Table of effective hole masses for crystals that contain aluminium

The following values of effective hole masses for 11 crystals that contain aluminium are calculated, not measured. The calculations used GLLB-SC as implemented in GPAW. Structural relaxation was carried out separately, with r2SCAN, before these values were calculated. No calculation is needed for the mean atomic mass, which is determined by the formula.

| crystal | structure | mean atomic mass (u) | hole mass (mₑ) |
|---|---|---|---|
| ScAlN2 | Pca2_1 | 24.99 | 0.81 |
| Al4AsP3 | Cm | 34.47 | 0.37 |
| Al2InN3 | Cmc2_1 | 35.13 | 0.64 |
| Al2AsP | P3m1 | 39.96 | 0.41 |
| ZnAlGaS4 | I-4 | 41.48 | 0.58 |
| AlGa2P3 | Cm | 43.23 | 0.36 |
| AlGa5P6 | C222 | 46.79 | 0.26 |
| TiAl2Ru | F-43m | 50.73 | 0.63 |
| Al5GaAs6 | Cm | 54.51 | 0.25 |
| GaAlSb2 | P3m1 | 85.06 | 0.12 |
| InAlSb2 | I-42d | 96.33 | 0.13 |

Crystals with a higher mean atomic mass generally have a smaller effective hole mass, though not without exception. TiAl2Ru does not follow this pattern: its mean atomic mass is higher than that of Al4AsP3 (50.73 u against 34.47 u), yet its effective hole mass is larger (0.63 mₑ against 0.37 mₑ). The effective hole mass ranges from 0.12 mₑ for GaAlSb2 to 0.81 mₑ for ScAlN2.